**Net spin moment per atom, transverse speed of sound, elastic constant C12 and shear modulus of crystals of three elements**

VASP was used with r2SCAN to calculate net spin moment per atom, transverse speed of sound, elastic constant C12 and shear modulus. The calculations cover 9 crystals of three elements. The table below gives the results.

```
crystal,net moment per atom (μB),transverse speed of sound (km/s),C12 (GPa),shear modulus (GPa)
K2ReI6 (Fm-3m),0.33,1.10,10,6
K2ReBr6 (Fm-3m),0.33,1.35,12,8
Cs2ReCl6 (Fm-3m),0.33,1.35,9,7
HfCrC2 (P4/mmm),0.50,3.52,130,119
CdCoO2 (P4/mmm),0.75,2.90,136,61
FeRu2Sn (Heusler),1.09,3.08,171,100
GaFeCo2 (Heusler),1.29,3.42,162,104
MnPtSb (half-Heusler),1.38,1.88,101,36
MnCo2Sb (Heusler),1.50,3.11,141,89
```

In this table, a higher elastic constant C12 tends to go with a higher shear modulus. The tendency has exceptions. FeRu2Sn and HfCrC2 are an example of an exception. Although the elastic constant C12 of FeRu2Sn is higher, at 171 GPa against 130 GPa, its shear modulus is lower, at 100 GPa against 119 GPa. The mean elastic constant C12 is 10 GPa for the 3 crystals that contain rhenium and 140 GPa for all others. The highest elastic constant C12 in the table is that of FeRu2Sn, 171 GPa. The lowest is that of Cs2ReCl6, 9 GPa.